Crystals of space group P-6: mean nearest-neighbour distance, density and formation energy

We calculated the mean nearest-neighbour distance, density and formation energy of 9 crystals of space group P-6. The method was r2SCAN, and the runs were done in VASP 6.6.1. The mean atomic mass is given by the composition. The calculations do not produce it.

```
crystal      mean nearest-neighbour distance (Å)  density (g/cm³)  mean atomic mass (u)  formation energy (eV/atom)
TiMoN2                                      2.01              6.8                  43.0                      -1.110
Nb5VN6                                      2.07              7.5                  50.0                      -1.328
Mg4AsBr4Cl                                  2.58              3.2                  52.7                      -1.495
TaNb5C6                                     2.17              8.1                  59.8                      -0.214
Nb3Co3Si2Ge                                 2.45              8.0                  64.9                      -0.530
TaNb5P6                                     2.44              6.4                  69.3                      -0.559
Ta2NbC3                                     2.16             11.2                  81.8                      -0.199
Ta2NbP3                                     2.43              8.5                  91.3                      -0.467
Ba2CuSe3                                    2.61              4.0                  95.9                      -1.234
```

The density and the formation energy tend to move together. A higher density usually comes with a higher formation energy. There can be exceptions. Not every pair follows this. For Nb5VN6, the density is 7.5 g/cm³, above the 6.4 g/cm³ of TaNb5P6. But the formation energy of Nb5VN6 is -1.328 eV/atom, which is lower than the -0.559 eV/atom of TaNb5P6.

Look at the 4 crystals that contain tantalum. On average their formation energy is -0.360 eV/atom. For the rest it is -1.139 eV/atom. Ta2NbC3 has the highest formation energy here, -0.199 eV/atom. Mg4AsBr4Cl has the lowest, -1.495 eV/atom.